### Values of outward shift of the neighbours, density of states near the Fermi level and maximum shift of a host atom obtained for sulfur vacancies in crystals that contain sulfur

The table below lists the outward shift of the neighbours, density of states near the Fermi level and maximum shift of a host atom of 6 sulfur vacancies in crystals that contain sulfur, as calculated with optB88-vdW in CP2K 2026.2.

```
crystal   crystal structure                                                      defect  mean outward shift of neighbours (Å)  DOS within 0.4 eV of the Fermi level (states/eV per atom)  max. shift of a host atom (Å)
Ta2WMoS8               Pmm2         S vacancy (next to 1 Mo and 2 Ta), cell of 23 atoms                                 −0.06                                                        0.4                          0.075
TaSn4S10              P-3m1                   S vacancy (site 3 of 5), cell of 44 atoms                                 −0.04                                                        0.3                          0.106
TaWMoS6                   –  S vacancy (next to 1 Mo and 2 Ta), sheet, cell of 26 atoms                                 −0.01                                                        0.4                          0.081
ReMo3S8                Pmm2                   S vacancy (site 4 of 4), cell of 23 atoms                                  0.06                                                        0.2                          0.159
Pt3Se4S2               P3m1                   S vacancy (site 1 of 2), cell of 35 atoms                                  0.08                                                        0.3                          0.202
NbSnS4                P-3m1                  S vacancy (next to 3 Nb), cell of 23 atoms                                  0.36                                                        0.3                          0.403
```

Crystals with a larger outward shift of the neighbours tended to have a larger maximum shift of a host atom as well. This tendency did not hold for the S vacancy in TaWMoS6 and the S vacancy in TaSn4S10. Although the S vacancy in TaWMoS6 had the larger outward shift of the neighbours (−0.01 Å against −0.04 Å), its maximum shift of a host atom of 0.081 Å was smaller than the 0.106 Å of the S vacancy in TaSn4S10.